The following table contains the distance to the site's neighbours, density of states near the Fermi level and change in volume per atom of 15 point defects in crystals that contain tantalum. All values are calculated, using PBE in the unnamed code.

| crystal | crystal structure | defect | mean distance to neighbours (Å) | DOS within 0.4 eV of the Fermi level (states/eV per atom) | change in volume (%) |
|---|---|---|---|---|---|
| TaN | WC type | Se-doped, cell of 36 atoms | 2.40 | 0.08 | 3.529 |
| Ta3AlC2 | P6_3/mmc | B-doped, cell of 48 atoms | 2.22 | 0.23 | 0.370 |
| TaNbP2 | Imm2 | 25% As | 2.59 | 0.24 | 2.574 |
| TaW3Si7Ge | Cm | 16.7% Ti | 2.65 | 0.25 | 0.473 |
| TaW3Si8 | I4/mmm | Al-doped, cell of 24 atoms | 2.67 | 0.26 | 0.715 |
| Hf2TaNbC4 | C2/m | 25% Y | 2.41 | 0.28 | 2.753 |
| TaSi2 | Fddd | 6.25% Zr | 2.91 | 0.30 | 0.639 |
| Hf2Ta3Nb3C8 | Cm | 6.25% O | 2.36 | 0.30 | 0.058 |
| TaNbC2 | R-3m | Mo-doped, cell of 28 atoms | 2.25 | 0.34 | −0.514 |
| TaNb6C7 | R-3m | 5.56% Bi | 2.37 | 0.34 | 2.149 |
| TaWO4 | Cmmm | 12.5% Br | 2.68 | 0.39 | 19.116 |
| TaNb3C3 | R3m | W-doped, cell of 28 atoms | 2.10 | 0.39 | −0.644 |
| TaW2 | Fmmm | 4.17% Nb, −1.2% biaxial strain in the (001) plane | 2.97 | 0.52 | 0.270 |
| TaNbN2 | Imm2 | 25% B | 2.27 | 0.56 | 3.920 |
| TaCo2 | cubic Laves | Ni-doped, cell of 24 atoms | 2.39 | 1.43 | 0.090 |

The table does not suggest any clear connection between the density of states near the Fermi level and the change in volume per atom. The highest density of states near the Fermi level in the table belongs to Ni-doped TaCo2, at 1.43 states/eV per atom. The lowest belongs to Se-doped TaN, at 0.08 states/eV per atom.